Below are outward shift of the neighbours, gap between filled and empty levels and defect formation energy of 10 oxygen vacancies. All values were calculated with r2SCAN in the unnamed plane-wave code.

| crystal | crystal structure | defect | mean outward shift of neighbours (Å) | gap between filled and empty levels (eV) | defect formation energy (eV) |
|---|---|---|---|---|---|
| BaO2 | Pnma | O vacancy (site 2 of 2), cell of 23 atoms | -0.293 | 3.850 | 0.7 |
| MgZnO2 | Pmc2_1 | O vacancy (site 2 of 2), cell of 31 atoms | -0.119 | 2.658 | 5.1 |
| ZnO | zinc blende | O vacancy, cell of 31 atoms | -0.205 | 2.193 | 4.1 |
| SiGeSn2O8 | Cmm2 | O vacancy (site 3 of 4), cell of 23 atoms | -0.056 | 1.908 | 4.2 |
| GeSn3O8 | Cmmm | O vacancy (site 1 of 3), cell of 47 atoms | -0.098 | 1.861 | 4.5 |
| MgZnSiO4 | Imma | O vacancy (next to 1 Mg, 1 Si and 2 Zn), cell of 27 atoms | -0.129 | 1.760 | 5.6 |
| Lu2O3 | Ia-3 | O vacancy, cell of 39 atoms | 0.031 | 1.630 | 7.0 |
| LaYNb2O8 | C2 | O vacancy (site 3 of 4), cell of 23 atoms | -0.114 | 1.100 | 6.3 |
| TaNbO5 | Amm2 | O vacancy (next to 1 Nb and 1 Ta), +2.4% biaxial strain in the (001) plane, cell of 27 atoms | 0.380 | 0.323 | 6.1 |
| BaSr2Ti3O9 | P-3m1 | O vacancy (site 2 of 2), cell of 29 atoms | 0.169 | 0.000 | 5.8 |

Defect formation energy tends to be lower where gap between filled and empty levels is larger. The O vacancy in Lu2O3 and the O vacancy in BaSr2Ti3O9 go against this: the O vacancy in Lu2O3 has the larger gap between filled and empty levels (1.630 eV against 0.000 eV) but the higher defect formation energy (7.0 eV against 5.8 eV). The largest gap between filled and empty levels belongs to the O vacancy in BaO2 (3.850 eV), the smallest gap between filled and empty levels to the O vacancy in BaSr2Ti3O9 (0.000 eV).